**Calculated density of states near the Fermi level and defect formation energy of point defects in crystals that contain titanium**

Below, 14 point defects in crystals that contain titanium are listed together with their density of states near the Fermi level and defect formation energy, which were obtained from PBE+D3(BJ) calculations in VASP.

| crystal | crystal structure | defect | DOS within 0.4 eV of the Fermi level (states/eV per atom) | defect formation energy (eV) |
|---|---|---|---|---|
| TiSn2Se6 | R-3 | Li interstitial, cell of 37 atoms | 0.41 | -2.284 |
| TiReMo2S8 | Pmm2 | S vacancy (next to 1 Mo and 2 Ti), cell of 23 atoms | 0.38 | 2.551 |
| TiSnTe4 | P2/m | Ti vacancy, cell of 23 atoms | 0.64 | 3.049 |
| TiSeS | P3m1 | Ti vacancy, cell of 26 atoms | 0.34 | 6.014 |
| ZrTi2SnTe8 | P2/m | Ti-on-Te antisite (next to 2 Ti and 1 Zr), cell of 24 atoms | 0.61 | 1.881 |
| TiPtMo2S8 | P3m1 | Mo vacancy (site 2 of 2), cell of 35 atoms | 0.47 | 6.187 |
| HfTiTe4 | P-3m1 | Ti-on-Te antisite (next to 3 Hf), cell of 24 atoms | 0.62 | 3.277 |
| TiPt2Se6 | P-3m1 | Pt-on-Ti antisite, cell of 36 atoms | 0.28 | 2.653 |
| TiSe2 | CdI2 type | Se vacancy, −3.6% biaxial strain in the (0001) plane, cell of 26 atoms | 0.44 | 0.874 |
| HfTiSe2S2 | P2/m | Ti vacancy, cell of 23 atoms | 0.45 | 6.569 |
| TiBr3 | R-3 | O interstitial, cell of 33 atoms | 0.50 | -1.913 |
| LiTi3S6 | P-3m1 | Ti-on-Li antisite, cell of 40 atoms | 0.47 | 0.299 |
| TiS2 | CdI2 type | Ti vacancy, +1.5% biaxial strain in the (0001) plane, cell of 26 atoms | 0.40 | 3.260 |
| TiWMo2Se8 | P-6m2 | Mo vacancy, cell of 35 atoms | 0.44 | 5.498 |

Of all entries, the Ti vacancy in TiSnTe4 has the highest density of states near the Fermi level, at 0.64 states/eV per atom, while the Pt-on-Ti antisite in TiPt2Se6 has the lowest, at 0.28 states/eV per atom. The values show no evident connection between the defect formation energy and the density of states near the Fermi level. The mean density of states near the Fermi level is 0.62 states/eV per atom for the 3 crystals that contain tellurium and 0.42 states/eV per atom for all others. The defect formation energy of the Ti-on-Te antisite in HfTiTe4, 3.277 eV, is close to that of the Ti vacancy in TiS2, 3.260 eV. The density of states near the Fermi level, however, is 0.62 states/eV per atom for the Ti-on-Te antisite in HfTiTe4 and 0.40 states/eV per atom for the Ti vacancy in TiS2. Only neutral defects are treated, and the energies are stated for exchange of atoms with the pure elements.